### Results for crystals of space group I422: mean nearest-neighbour distance, density and formation energy

For 13 crystals of space group I422, the mean nearest-neighbour distance, density and formation energy were calculated in VASP 6.6.1 with PBEsol, and the table collects the results. The mean atomic mass was not a calculated result but followed from the formula.

| crystal | mean nearest-neighbour distance (Å) | density (g/cm³) | formation energy (eV/atom) | mean atomic mass (u) |
|---|---|---|---|---|
| CsKH2F4 | 1.5958 | 3.2 | -2.31 | 31.3 |
| MnFeSi4 | 2.3953 | 5.1 | -0.38 | 37.2 |
| Ni4BC | 2.0872 | 8.5 | 0.02 | 42.9 |
| Al4CuRh | 2.5392 | 5.1 | -0.44 | 45.7 |
| Al4CuAu | 2.6071 | 6.4 | -0.21 | 61.4 |
| MnFeGe4 | 2.4964 | 8.0 | -0.15 | 66.9 |
| GaIn3P4 | 2.7036 | 5.8 | 0.25 | 67.3 |
| Ga3TlS4 | 2.4819 | 5.2 | -0.54 | 67.7 |
| GaIn3Se4 | 2.7908 | 6.0 | -0.38 | 91.3 |
| In4NiCu | 2.7181 | 8.7 | -0.09 | 96.9 |
| MnFeSn4 | 2.7186 | 8.8 | -0.06 | 97.6 |
| In4CuAu | 2.8101 | 9.8 | -0.10 | 120.0 |
| MnFePb4 | 2.8622 | 11.9 | 0.27 | 156.6 |

MnFePb4 had the highest density, 11.9 g/cm³, and CsKH2F4 the lowest, 3.2 g/cm³. On the whole, the mean atomic mass rose with the density, though not in every case. Ni4BC and Ga3TlS4 went against this. Ni4BC had the higher density, 8.5 g/cm³ against 5.2 g/cm³, but its mean atomic mass, 42.9 u, was lower than the 67.7 u of Ga3TlS4. The volume per atom was 21.52 Å³ for Ga3TlS4 and 8.41 Å³ for Ni4BC. That difference explained why Ga3TlS4 was the less dense one even though its atoms were heavier. The density increased steadily along MnFeSi4 5.1 g/cm³, MnFeGe4 8.0 g/cm³, MnFeSn4 8.8 g/cm³, MnFePb4 11.9 g/cm³, where only one element changed down its group.